# Calculated layer spacing and energy above the bulk across sheets that contain cadmium

Calculations with PET-OMat-S+D3(BJ) in UPET supply the layer spacing and energy above the bulk of the 10 sheets that contain cadmium gathered in the following table.

```
crystal       form  layer spacing (Å)  energy above the bulk (J/m²)
CdPbTe2   2 layers             8.4121                         0.326
CdCl2     2 layers             5.8918                         0.199
Cd2HgCl6  2 layers             5.8826                         0.198
CaCdBr4   2 layers             6.3289                         0.195
CdSnS2    3 layers             7.6449                         0.327
ZnCdCl4   2 layers             5.8606                         0.210
Cd2AsBr   3 layers             7.1306                         0.292
CdPSe3    2 layers             6.6575                         0.318
CdI2      4 layers             6.8783                         0.219
MgCdI4    2 layers             6.8598                         0.217
```

In general, a higher energy above the bulk goes together with a larger layer spacing, though not in every case. An exception appears with ZnCdCl4 and CaCdBr4. Although ZnCdCl4 has the higher energy above the bulk (0.210 J/m² against 0.195 J/m²), its layer spacing of 5.8606 Å is smaller than the 6.3289 Å of CaCdBr4.

For the 3 crystals that contain chlorine, the energy above the bulk averages 0.202 J/m², whereas the other crystals average 0.271 J/m². At the top of the range in energy above the bulk stands CdSnS2 with 0.327 J/m², while CaCdBr4, with 0.195 J/m², sits at the bottom.